**Reading a table of mean nearest-neighbour distance, effective hole mass, density and band gap for crystals of space group R3m that contain fluorine**

Each row of the table is one of 8 crystals of space group R3m that contain fluorine, and the columns give the mean nearest-neighbour distance, effective hole mass, density and band gap. These values were obtained by calculation with PBE+D3(BJ) in VASP 6.6.1.

\begin{tabular}{lrrrr}
\hline
crystal & mean nearest-neighbour distance (Å) & hole mass (mₑ) & density (g/cm³) & band gap (eV) \\
\hline
LiInH2F2 & 1.91 & 0.85 & 4.0 & 2.1 \\
LiSbNF & 2.01 & 1.67 & 4.7 & 1.4 \\
LiScH2F2 & 2.06 & 1.89 & 2.5 & 3.0 \\
LiBiNF & 2.15 & 1.36 & 7.2 & 1.4 \\
AgAsNF & 2.22 & 0.92 & 6.6 & 0.8 \\
LiYI2F2 & 2.46 & 0.76 & 4.3 & 1.5 \\
YAgI2F2 & 2.51 & 0.68 & 5.1 & 0.9 \\
KYI2F2 & 2.64 & 0.78 & 4.3 & 0.4 \\
\hline
\end{tabular}

In this table, mean nearest-neighbour distance and band gap tend to pull against each other, with a larger mean nearest-neighbour distance in most cases pairing with a smaller band gap. LiYI2F2 and LiSbNF run against this tendency. LiYI2F2 has the larger mean nearest-neighbour distance of the two (2.46 Å and 2.01 Å), while its band gap is larger (1.5 eV and 1.4 eV). Of all the crystals listed, KYI2F2 has the largest mean nearest-neighbour distance and LiInH2F2 the smallest mean nearest-neighbour distance, with 2.64 Å and 1.91 Å. Band gaps calculated with PBE+D3(BJ) are usually smaller than measured ones.